**Formation energy and lattice parameter c for a set of crystals of space group I-42d that contain sulfur**

The formation energy and lattice parameter c shown below were computed for 6 crystals of space group I-42d that contain sulfur using PBE in VASP 6.6.1.

| crystal | formation energy (eV/atom) | c (Å) |
|---|---|---|
| CrS2 | −0.353 | 9.73 |
| ZnBi2S4 | −0.415 | 8.32 |
| GaCuS2 | −0.579 | 10.63 |
| SiS2 | −0.628 | 8.72 |
| LiBS2 | −0.804 | 8.26 |
| Sc2CdS4 | −1.453 | 7.58 |

At one end of the range stands CrS2, with a formation energy of −0.353 eV/atom, and at the other Sc2CdS4, with −1.453 eV/atom. In most cases, a crystal with a larger lattice parameter c than another also has a higher formation energy. Among the departures from this tendency is GaCuS2. Its lattice parameter c of 10.63 Å exceeds the 9.73 Å of CrS2, whereas its formation energy (−0.579 eV/atom) is lower than the −0.353 eV/atom found for CrS2.